**Band gaps for a set of crystals that contain germanium**

Calculated values of the band gaps follow for 17 crystals that contain germanium. The method is PBE+D3(BJ), and the program is Quantum ESPRESSO. Before these calculations, the structures were relaxed with PBEsol. The mean atomic mass requires no calculation beyond the formula.

```
crystal    structure  band gap (eV)  mean atomic mass (u)
Si3GeO8         Pmmm          3.958                  23.7
GeO2          C222_1          3.497                  34.9
GeO2          P6_422          3.290                  34.9
SiGeO4        I4_1md          3.094                  27.5
In2Ge2O7        C2/m          2.086                  44.3
ZnCdGe2O6         R3          2.010                  41.9
GeO2          rutile          1.661                  34.9
Cd2GeSnO6         R3          0.967                  51.2
SiGeAs2O          Cc          0.772                  53.3
GeAs2CO           Cc          0.699                  50.1
HgGeO3           R32          0.000                  64.2
ZnGeAsP         P3m1          0.000                  61.0
ZnGeN2           R3m          0.000                  41.5
GePb4C3        P-4m2          0.000                 117.2
Si4Ge3C         Amm2          0.000                  42.8
LaAl2Ge2       P-3m1          0.000                  67.6
LaSi2Ge2       P-3m1          0.000                  68.1
```

The mean atomic mass tends to fall as the band gap rises. Cd2GeSnO6 and ZnGeN2 run against this tendency. Cd2GeSnO6 has the larger band gap, 0.967 eV against 0.000 eV, but its mean atomic mass, 51.2 u, is higher than the 41.5 u of ZnGeN2. For the 11 crystals that contain oxygen, the band gap averages 2.003 eV, compared with 0.000 eV for all others.

With PBE+D3(BJ), calculated band gaps are as a rule smaller than the measured values. Whether every crystal listed here can be made is not determined by these calculations, and some are known only as calculated structures.